## Films with (100) faces: surface energy and mean nearest-neighbour distance

The following table gives surface energy and mean nearest-neighbour distance for 11 films with (100) faces, as calculated by UPET at the PET-OMat-S level.

| crystal | crystal structure | film | surface energy (J/m²) | mean nearest-neighbour distance (Å) |
|---|---|---|---|---|
| FeCoNi(100) | I4mm | 6.1 Å | 2.4 | 2.39 |
| HfNi2Si2(100) | I4/mmm | 7.5 Å | 2.1 | 2.35 |
| CaCo2Si2(100) | I4/mmm | 9.6 Å | 1.7 | 2.40 |
| HfTi2Nb3C6(100) | C2/m | 13.3 Å | 1.5 | 2.17 |
| Sc2Ni2Sn(100) | P4/mbm | 3.5 Å | 1.4 | 2.49 |
| NiIr2Si6(100) | I4/mmm | 5.9 Å | 1.3 | 2.37 |
| YCuAs2(100) | P4/nmm | 5.8 Å | 1.1 | 2.62 |
| Cu3Ge(100) | Pmmn | 4.2 Å | 1.0 | 2.59 |
| GaInSb2(100) | Pmn2_1 | 4.4 Å | 0.3 | 2.70 |
| Ga2InBi3(100) | I-4m2 | 9.3 Å | 0.3 | 2.83 |
| Cd2TeSe(100) | Pmn2_1 | 6.7 Å | 0.2 | 2.69 |

Of all entries, Ga2InBi3(100) has the largest mean nearest-neighbour distance, at 2.83 Å, and HfTi2Nb3C6(100) the smallest, at 2.17 Å. The data show a general tendency for surface energy to fall as mean nearest-neighbour distance rises.

FeCoNi(100) and HfTi2Nb3C6(100) do not follow this tendency. The mean nearest-neighbour distance of FeCoNi(100) is larger (2.39 Å vs. 2.17 Å), yet its surface energy is higher than that of HfTi2Nb3C6(100) (2.4 J/m² vs. 1.5 J/m²). For FeCoNi(100) and NiIr2Si6(100), mean nearest-neighbour distance is nearly the same, 2.39 Å and 2.37 Å. Surface energy, at 2.4 J/m² and 1.3 J/m², is clearly different.